Table of lattice parameter a and minimum direct gap for crystals with the rock-salt structure

Listed are 8 crystals with the rock-salt structure and their lattice parameter a and minimum direct gap. The calculations used rev-vdW-DF2 and were carried out in VASP.

```
crystal	a (Å)	minimum direct gap (eV)
PbSe	6.17	0.341
BaTe	7.00	1.895
TlI	6.98	1.957
BaSe	6.60	2.108
CaTe	6.34	2.568
SrS	6.01	2.861
LiH	4.00	3.114
BN	3.50	5.822
```

The minimum direct gap is largest for BN, at 5.822 eV, and smallest for PbSe, at 0.341 eV. Where the lattice parameter a is larger, the minimum direct gap is mostly smaller. Compare TlI with PbSe. With 6.98 Å against 6.17 Å, TlI has the larger lattice parameter a. Its minimum direct gap, however, is larger, at 1.957 eV against 0.341 eV.